# A data brief on crystals with the cubic perovskite structure that contain oxygen: band gaps

The table below gives the band gaps of 11 crystals with the cubic perovskite structure that contain oxygen, calculated with G0W0@PBE in VASP 6.6.1. The crystal structures had been relaxed with PBEsol before these calculations. The mean atomic mass in the table follows from the chemical formula alone.

```
crystal	mean atomic mass (u)	band gap (eV)
ScBiO3	60	1.008
MgHfO3	50	1.758
AlBiO3	57	2.158
TiGeO3	34	3.218
CaTiO3	27	3.419
LaGaO3	51	4.569
YAlO3	33	4.580
LaAlO3	43	4.771
SrZrO3	45	4.974
CaHfO3	53	5.276
SrHfO3	63	5.464
```

- The band gap ranges from 1.008 eV for ScBiO3 to 5.464 eV for SrHfO3.
- There is no clear connection between the mean atomic mass and the band gap of these crystals.
- In the series MgHfO3 1.758 eV, CaHfO3 5.276 eV, SrHfO3 5.464 eV, only one element changes, moving down its group, and the band gap rises at each step.